Calculations with SevenNet-l3i5 in SevenNet 0.13.0 were carried out for 15 lead-doped crystals. The table lists the resulting substitution energy, change in volume per atom and distance to the site's neighbours.

| crystal | crystal structure | defect | substitution energy (eV) | change in volume (%) | mean distance to neighbours (Å) |
|---|---|---|---|---|---|
| CdTe | zinc blende | Pb-doped, cell of 32 atoms | 0.61 | 1.7 | 3.1209 |
| Sr4SnO6 | R-3c | Pb-doped, cell of 44 atoms | 2.50 | 0.9 | 2.2128 |
| GaInCuAgSe4 | I-4 | Pb-doped, cell of 32 atoms | 0.27 | 4.6 | 2.9261 |
| Al4Ga2Sb5As | P3m1 | Pb-doped, cell of 48 atoms | 0.72 | 1.3 | 2.9335 |
| Al4Ga3P7 | R3m | Pb-doped, cell of 42 atoms | 1.51 | 1.8 | 2.6342 |
| TaAl3 | I4/mmm | Pb-doped, cell of 36 atoms | 1.80 | 1.5 | 2.9127 |
| AlGaO3 | R3c | Pb-doped, cell of 40 atoms | 7.64 | 4.9 | 2.2361 |
| NaMgBO3 | C2/c | Pb-doped, cell of 36 atoms | 3.13 | 4.8 | 2.6449 |
| Pd9Sn2Bi | P4/mmm | Pb-doped, cell of 24 atoms | 0.90 | 0.8 | 2.8986 |
| GaCuTe2 | I-42d | Pb-doped, +2% biaxial strain in the (001) plane, cell of 32 atoms | 0.49 | 3.1 | 3.0287 |
| Ba2SnO4 | I4/mmm | Pb-doped, cell of 35 atoms | 2.55 | 1.5 | 2.1871 |
| NaZnAs | P4/nmm | Pb-doped, cell of 24 atoms | 1.23 | 5.2 | 2.8571 |
| InAlN2 | I-42d | Pb-doped, cell of 32 atoms | 2.00 | 1.1 | 2.2825 |
| SrCu2Sb2 | Cmme | Pb-doped, cell of 30 atoms | 0.65 | 0.9 | 2.8604 |
| Y2Sc2InN5 | R3m | Pb-doped, cell of 40 atoms | 1.92 | 1.1 | 2.4096 |

As a rule, where the substitution energy was higher, the distance to the site's neighbours was smaller. Pb-doped NaMgBO3 and Pb-doped InAlN2 went against this trend. Pb-doped NaMgBO3 had the higher substitution energy of the two (3.13 eV against 2.00 eV), yet its distance to the site's neighbours was larger: 2.6449 Å against 2.2825 Å. The mean substitution energy was 3.96 eV among the 4 crystals that contain oxygen and 1.10 eV among the rest.